### Films with (11-20) faces: mean nearest-neighbour distance and surface energy

We calculate the mean nearest-neighbour distance and surface energy of 9 films with (11-20) faces. We use PET-OMAD-S+D3(BJ) and run the calculations in UPET 0.3.1. The table below shows the results.

| crystal | crystal structure | film | mean nearest-neighbour distance (Å) | surface energy (J/m²) |
|---|---|---|---|---|
| Cd2PI(11-20) | P3m1 | 8.7 Å | 2.5513 | 0.454 |
| ZnSe(11-20) | wurtzite | 7.9 Å | 2.3776 | 0.615 |
| YAgSe2(11-20) | P3m1 | 8.3 Å | 2.6008 | 0.834 |
| GaP(11-20) | wurtzite | 5.7 Å | 2.3154 | 1.129 |
| AlP(11-20) | wurtzite | 11.7 Å | 2.3279 | 1.216 |
| AlBN2(11-20) | P3m1 | 5.7 Å | 1.5433 | 1.268 |
| Al5AsP4(11-20) | R3m | 5.9 Å | 2.3385 | 1.278 |
| ScGaN2(11-20) | P3m1 | 8.4 Å | 1.9369 | 1.843 |
| GaBPN(11-20) | R3m | 4.8 Å | 1.6837 | 1.874 |

GaBPN(11-20) has the highest surface energy in the table, at 1.874 J/m². Cd2PI(11-20) has the lowest, at 0.454 J/m². The table shows a trend. The mean nearest-neighbour distance is usually smaller in crystals whose surface energy is higher.

An exception is Al5AsP4(11-20) against GaP(11-20). Its surface energy is higher (1.278 J/m² against 1.129 J/m²), yet its mean nearest-neighbour distance is larger (2.3385 Å against 2.3154 Å). AlBN2(11-20) and Al5AsP4(11-20) have nearly the same surface energy, 1.268 J/m² and 1.278 J/m². Their mean nearest-neighbour distance differs clearly: 1.5433 Å against 2.3385 Å.